### Crystals that contain selenium compared by volume per atom, effective electron mass and band gap

Below, volume per atom, effective electron mass and band gap for 10 crystals that contain selenium. All of it was calculated in VASP at the MS-B86bl level.

<table>
<tr><th>crystal</th><th>structure</th><th>volume per atom (Å³)</th><th>electron mass (mₑ)</th><th>band gap (eV)</th></tr>
<tr><td>Ga2Cu2Se3S</td><td>C2</td><td>21.33</td><td>0.070</td><td>0.434</td></tr>
<tr><td>GaCuSeS</td><td>Cc</td><td>20.48</td><td>0.099</td><td>0.617</td></tr>
<tr><td>Ga2Cu2SeS3</td><td>C2</td><td>19.69</td><td>0.126</td><td>0.800</td></tr>
<tr><td>Zn3Te2Se</td><td>Imm2</td><td>26.87</td><td>0.098</td><td>1.255</td></tr>
<tr><td>CaSe</td><td>CsCl type</td><td>24.89</td><td>0.466</td><td>1.264</td></tr>
<tr><td>BaSe</td><td>CsCl type</td><td>32.17</td><td>0.369</td><td>1.674</td></tr>
<tr><td>SrSe</td><td>CsCl type</td><td>28.46</td><td>0.420</td><td>1.843</td></tr>
<tr><td>Ba3SeS2</td><td>P-3m1</td><td>35.01</td><td>0.456</td><td>2.531</td></tr>
<tr><td>Ca3SeS2</td><td>P-3m1</td><td>25.07</td><td>0.433</td><td>2.695</td></tr>
<tr><td>Sr3SeS2</td><td>P-3m1</td><td>29.63</td><td>0.425</td><td>2.819</td></tr>
</table>

- Looking at effective electron mass, the range runs from 0.070 mₑ for Ga2Cu2Se3S up to 0.466 mₑ for CaSe.
- On the whole, the crystals with a larger effective electron mass are also the ones with a larger band gap.
- CaSe breaks this: its effective electron mass is larger than that of Sr3SeS2, 0.466 mₑ against 0.425 mₑ, yet its band gap is smaller, 1.264 eV against 2.819 eV.
- Swap one element for the next one down the group and the effective electron mass goes down: CaSe 0.466 mₑ, SrSe 0.420 mₑ, BaSe 0.369 mₑ.